**Computed mean nearest-neighbour distance, maximum atomic spin moment and density of states near the Fermi level of films with (001) faces that contain phosphorus**

This page collects calculated values of mean nearest-neighbour distance, maximum atomic spin moment and density of states near the Fermi level for 6 films with (001) faces that contain phosphorus. All calculations were carried out in VASP with PBEsol.

| crystal | crystal structure | film | mean nearest-neighbour distance (Å) | max. spin moment of an atom (μB) | DOS within 0.2 eV of the Fermi level (states/eV per atom) |
|---|---|---|---|---|---|
| Ce2PTe(001) | – | 12 Å, P at the surface | 2.9305 | 1.0 | 3.6 |
| GdP(001) | rock salt | 11.3 Å | 2.7925 | 6.8 | 0.1 |
| ErP(001) | rock salt | 5.6 Å | 2.7777 | 2.7 | 3.2 |
| GdZr2P3(001) | – | 8 Å, Zr at the surface | 2.6427 | 6.8 | 0.4 |
| GdY2P3(001) | – | 8 Å, Y at the surface | 2.7778 | 6.8 | 0.1 |
| Fe5B3P2(001) | – | 7 Å, P at the surface | 2.0121 | 1.4 | 0.6 |

No clear relation between the mean nearest-neighbour distance and the maximum atomic spin moment is apparent in this table. Although their mean nearest-neighbour distances are almost equal, at 2.7925 Å and 2.7777 Å, GdP(001) and ErP(001) differ markedly in maximum atomic spin moment: 6.8 μB against 2.7 μB. Of all entries, Ce2PTe(001) shows the largest mean nearest-neighbour distance (2.9305 Å). At the other end stands Fe5B3P2(001), with 2.0121 Å.